We ran PBE+D3 calculations in CP2K 2026.2 for 6 sheets that contain tin, and the table shows the resulting electron affinity, minimum direct gap, ionisation energy and energy above the bulk.

```
crystal          form  electron affinity (eV)  minimum direct gap (eV)  ionisation energy (eV)  energy above the bulk (J/m²)
BaSnF4       2 layers                   2.057                    3.538                   5.595                         0.212
ZnSn2O3      2 layers                   3.009                    1.292                   4.227                         0.172
SnO          4 layers                   3.787                    1.832                   4.260                         0.442
ZnSnBr6  single layer                   5.446                    1.800                   7.224                         0.207
SnSe2        4 layers                   5.560                    0.881                   6.069                         0.353
SnS2         5 layers                   5.625                    1.617                   6.814                         0.343
```

On the whole, electron affinity and ionisation energy rise together here: a larger electron affinity usually comes with a higher ionisation energy. The trend does not hold for ZnSn2O3 and BaSnF4. ZnSn2O3 has a larger electron affinity than BaSnF4 (3.009 eV and 2.057 eV). Its ionisation energy of 4.227 eV is still lower than the 5.595 eV of BaSnF4.